In this example we look at 12 crystals of three elements. For each of them the table gives the formation energy, mean nearest-neighbour distance, band gap and density, all calculated with PBEsol+D3 using GPAW.

```
crystal   structure  formation energy (eV/atom)  mean nearest-neighbour distance (Å)  band gap (eV)  density (g/cm³)
CaSnO3          R-3                       −2.41                               2.0971            3.2              5.2
GeSn2C         Pmm2                        0.60                               2.2294            0.0              6.4
ZnGeAs2       I-42d                       −0.14                               2.4183            0.3              5.5
Ga2TeSe        P3m1                       −0.41                               2.4903            0.3              5.5
CdPbP2        I-42d                        0.07                               2.5377            0.0              6.2
Ga4Sb3As       Amm2                       −0.15                               2.5467            0.0              5.6
Al4Sb3As       Amm2                       −0.16                               2.5579            0.5              4.2
CaAl2Si2      P-3m1                       −0.33                               2.5927            0.0              2.5
Ba4SeS3       Pm-3m                       −2.15                               3.1835            1.9              4.7
CsNa2P      Heusler                       −0.23                               3.2350            0.9              3.3
CsNa2As     Heusler                       −0.33                               3.3015            0.7              3.8
CsNa2Sb     Heusler                       −0.41                               3.4299            0.7              4.0
```

The density and the mean nearest-neighbour distance generally move in opposite directions here: where the density is higher, the mean nearest-neighbour distance is usually smaller. The comparison of CdPbP2 with CaSnO3 goes against the trend. Although CdPbP2 has the higher density of the two, 6.2 g/cm³ rather than 5.2 g/cm³, its mean nearest-neighbour distance is larger: 2.5377 Å against 2.0971 Å.